## Exercise: mean nearest-neighbour distance, density and minimum direct gap for a set of crystals that contain arsenic

Consider the following 13 crystals that contain arsenic. Their mean nearest-neighbour distance, density and minimum direct gap were calculated using the unnamed plane-wave code at the PBEsol level, and the results are given in the table. The mean atomic mass listed here is fixed by the formula and is not part of the computed data.

```
crystal      structure  mean nearest-neighbour distance (Å)  density (g/cm³)  minimum direct gap (eV)  mean atomic mass (u)
CuPbAsO4           P-1                               1.8203             6.44                    2.042                  58.5
NbAsO4             P-1                               1.8241             4.78                    2.301                  38.6
Al3InAs2N2          C2                               2.0891             4.67                    1.130                  46.7
AlBAs2             R3m                               2.1755             4.31                    0.552                  46.9
Al2Ga4AsP5        Pmm2                               2.3696             3.78                    1.454                  46.9
Ga7InAs8            Pm                               2.4563             5.36                    0.230                  75.1
MgAl4As4Se         R3m                               2.4613             3.62                    1.574                  51.1
Al2In3As2P3        R3m                               2.4709             4.38                    0.658                  64.1
Al3BiAs2         I-4m2                               2.5228             4.76                    0.553                  73.3
Al2GaSb2As        P3m1                               2.5553             4.57                    0.177                  73.7
Sr3Si2As4         C2/c                               2.6032             4.34                    0.779                  68.7
Ba3AlAs3          Cmce                               2.8355             4.97                    0.630                  94.8
Ba2CdAs2        Cmc2_1                               2.9285             5.67                    0.452                 107.4
```

Of all the crystals listed, Ba2CdAs2 has the largest mean nearest-neighbour distance (2.9285 Å) and CuPbAsO4 the smallest (1.8203 Å). The mean nearest-neighbour distance and the mean atomic mass broadly rise together: the crystals with a larger mean nearest-neighbour distance are, for the most part, those with a higher mean atomic mass. Compare Sr3Si2As4 with Ga7InAs8: Sr3Si2As4 has the larger mean nearest-neighbour distance, 2.6032 Å as against 2.4563 Å, and yet its mean atomic mass (68.7 u) is lower than that of Ga7InAs8 (75.1 u).